# Results for crystals of four elements: elastic constant C13 and shear modulus

I ran MACE-MPA-0 calculations in MACE 0.3.16 for 10 crystals of four elements, and the table gives the resulting elastic constant C13 and shear modulus.

| crystal | structure | C13 (GPa) | shear modulus (GPa) |
|---|---|---|---|
| CaTiSeO2 | P4/mmm | 23.80 | 56.52 |
| CaTiSO2 | P3m1 | 77.58 | 38.66 |
| Sr2HfPbO6 | P4/m | 86.00 | 75.44 |
| TiCuAgRu | P4mm | 90.20 | 31.12 |
| YFeNi3Cu | P-6m2 | 94.80 | 64.80 |
| NbCo6Si3Ge3 | P6mm | 110.35 | 84.22 |
| BaAl2SnO6 | P4/mmm | 112.80 | 36.84 |
| MgHfAl2O6 | P4/mmm | 120.17 | 118.63 |
| TiTaCo9W | P4mm | 168.39 | 119.28 |
| TaNbVC3 | P3m1 | 215.66 | 189.30 |

Crystals with a higher elastic constant C13 tend to have a higher shear modulus as well, although the trend is not strict. One departure from the trend: BaAl2SnO6 has a higher elastic constant C13 than Sr2HfPbO6 (112.80 GPa versus 86.00 GPa), while its shear modulus is lower (36.84 GPa versus 75.44 GPa). The same departure from the tendency appears for TiCuAgRu and CaTiSeO2. Although TiCuAgRu has the higher elastic constant C13 of the two (90.20 GPa versus 23.80 GPa), its shear modulus is lower: 31.12 GPa against 56.52 GPa. At the upper end of the shear modulus values is TaNbVC3 with 189.30 GPa. At the lower end is TiCuAgRu with 31.12 GPa.